**Crystals of space group P-4m2 that contain sulfur: lattice parameter a, density of states near the Fermi level, band gap and density**

We use GPAW 26.7.0 to calculate, with PBEsol, the lattice parameter a, density of states near the Fermi level, band gap and density of 7 crystals of space group P-4m2 that contain sulfur. The table collects the results.

| crystal | a (Å) | DOS within 0.2 eV of the Fermi level (states/eV per atom) | band gap (eV) | density (g/cm³) |
|---|---|---|---|---|
| HfSnS4 | 4.328 | 0.11 | 0.00 | 5.651 |
| BeSnS2 | 3.624 | 0.26 | 0.00 | 3.801 |
| CuAsS2 | 4.197 | 0.27 | 0.00 | 4.455 |
| HfPtS4 | 4.227 | 0.51 | 0.00 | 7.680 |
| HfVS4 | 4.205 | 0.53 | 0.00 | 5.500 |
| BeCuS2 | 3.421 | 0.54 | 0.00 | 3.651 |
| HfWS4 | 4.209 | 0.70 | 0.00 | 7.541 |

The lattice parameter a is largest for HfSnS4 and smallest for BeCuS2: 4.328 Å against 3.421 Å. On the whole, the crystals with the higher density also have the larger lattice parameter a. HfPtS4 and HfSnS4 break the tendency. The density is higher for HfPtS4 (7.680 g/cm³, against 5.651 g/cm³), while the lattice parameter a is smaller for HfPtS4 (4.227 Å, against 4.328 Å).

PBEsol usually gives band gaps that are smaller than the measured values.